Values of volume per atom and band gap for crystals of three elements

With optB88-vdW in CP2K, the volume per atom and band gap were calculated for 8 crystals of three elements, and the table collects the results.

```
crystal,structure,volume per atom (Å³),band gap (eV)
Y4P2S3,P-6m2,24.750,0.000
HfSnS4,P2/m,23.088,0.000
TaWSe4,P-6m2,22.248,0.000
MgZnSe2,P4/mmm,20.543,0.000
GeSnN2,I-42d,15.178,0.228
AlRu2Mo,Heusler,14.437,0.000
KNbO3,R3m,13.250,2.172
HfTiO4,R-3m,10.021,1.550
```

Of the crystals listed, Y4P2S3 has the largest volume per atom, at 24.750 Å³, and HfTiO4 the smallest volume per atom, at 10.021 Å³. The band gap and the volume per atom tend to move in opposite directions across the table. An exception is GeSnN2: its band gap is larger than that of AlRu2Mo (0.228 eV against 0.000 eV), yet its volume per atom is larger (15.178 Å³ against 14.437 Å³).